**Volume per atom and density of crystals of space group P-6m2**

For 10 crystals of space group P-6m2, the table reports volume per atom and density as obtained from calculations with PBE. These calculations were carried out in VASP. The mean atomic mass is not a calculated result. It follows directly from the chemical formula.

| crystal | mean atomic mass (u) | volume per atom (Å³) | density (g/cm³) |
|---|---|---|---|
| AlSi2Cl | 30 | 20.0 | 2.465 |
| K2NbO3 | 37 | 18.6 | 3.264 |
| TiSi2 | 35 | 14.9 | 3.854 |
| Se | 79 | 25.8 | 5.091 |
| SiGe2N | 47 | 14.5 | 5.364 |
| ZrSeBr | 83 | 22.1 | 6.253 |
| AlIn3Sb2 | 102 | 26.6 | 6.386 |
| LuSeBr | 111 | 24.9 | 7.424 |
| CaCu4Bi | 84 | 18.8 | 7.424 |
| Dy2BiP3 | 104 | 22.6 | 7.680 |

The density ranges from 2.465 g/cm³ for AlSi2Cl to 7.680 g/cm³ for Dy2BiP3. Crystals with a higher mean atomic mass tend to have a higher density. The trend does not hold for K2NbO3 relative to TiSi2. The mean atomic mass is higher for K2NbO3 (37 u) than for TiSi2 (35 u). The density of K2NbO3 (3.264 g/cm³) is nonetheless lower than that of TiSi2 (3.854 g/cm³). A heavier mean atomic mass raises density, and a larger volume per atom lowers it. For K2NbO3 the second effect dominates, with 18.6 Å³ against 14.9 Å³ for TiSi2. It is therefore less dense than TiSi2. The 3 crystals that contain silicon have a mean density of 3.894 g/cm³. The remaining crystals average 6.217 g/cm³.